For 15 crystals of four elements, the effective hole mass and band gap were calculated with PBE+rVV10L in VASP and are given in the table. All calculations use structures relaxed earlier with PBE.

```
crystal     structure  hole mass (mₑ)  band gap (eV)
Sr2ZrTiO6        Amm2            1.39            2.8
Sr2HfTiO6        Amm2            1.37            2.8
CsTlIBr        P4/mmm            0.60            2.7
TiSnPb2O6         R3m            0.88            2.5
MgAlInO4          R3m            2.65            2.4
ZrHf2Pb3O9       Cmm2            0.61            2.2
ZrTi2Pb3O9       Cmm2            0.58            2.2
TiSnPb2O6        P4mm            0.63            2.1
NaLuSeS        I4_1md            0.51            1.9
CsTlHBr          P4mm            0.75            1.7
Ti2GePbO6        I4mm            0.86            1.7
ScAlGa2N4         R3m            0.68            1.3
Si6GeSnC8          Cm            0.54            0.8
YScGa2N4          R3m            0.48            0.7
Y6ScInN8         P2/m            0.44            0.5
```

The tendency is clear but not strict: a larger band gap usually means a larger effective hole mass. Compare CsTlIBr with Ti2GePbO6: band gap 2.7 eV against 1.7 eV, effective hole mass 0.60 mₑ against 0.86 mₑ. The band gap of CsTlIBr is larger, yet its effective hole mass is smaller. Of all entries, MgAlInO4 has the largest effective hole mass, at 2.65 mₑ, and Y6ScInN8 the smallest, at 0.44 mₑ.

Some of these crystals exist only on paper. Calculations of this kind cannot tell which ones can be made.